**Films with (110) faces: surface energy and minimum direct gap**

Calculated values of the surface energy and minimum direct gap for 8 films with (110) faces are collected in the table. The calculations used PBE in VASP.

```
crystal       crystal structure    film  surface energy (J/m²)  minimum direct gap (eV)
TiCoSb(110)        half-Heusler  10.4 Å                  1.738                    0.215
PtSnSe4(110)               Imma   8.2 Å                  0.371                    0.357
MgSnAs2(110)              I-42d   6.5 Å                  0.565                    0.610
K3GaP2(110)                C2/c   7.3 Å                  0.204                    1.222
LiCuO(110)               I4/mmm  12.0 Å                  0.311                    1.664
SnPbO2(110)                Imma   3.9 Å                  0.325                    1.665
Al3PN2(110)              Cmc2_1  10.1 Å                  1.213                    2.492
Li2Se(110)         antifluorite  17.0 Å                  0.426                    3.142
```

The minimum direct gap ranges from 0.215 eV for TiCoSb(110) to 3.142 eV for Li2Se(110). In this table, no clear link between the minimum direct gap and the surface energy can be seen.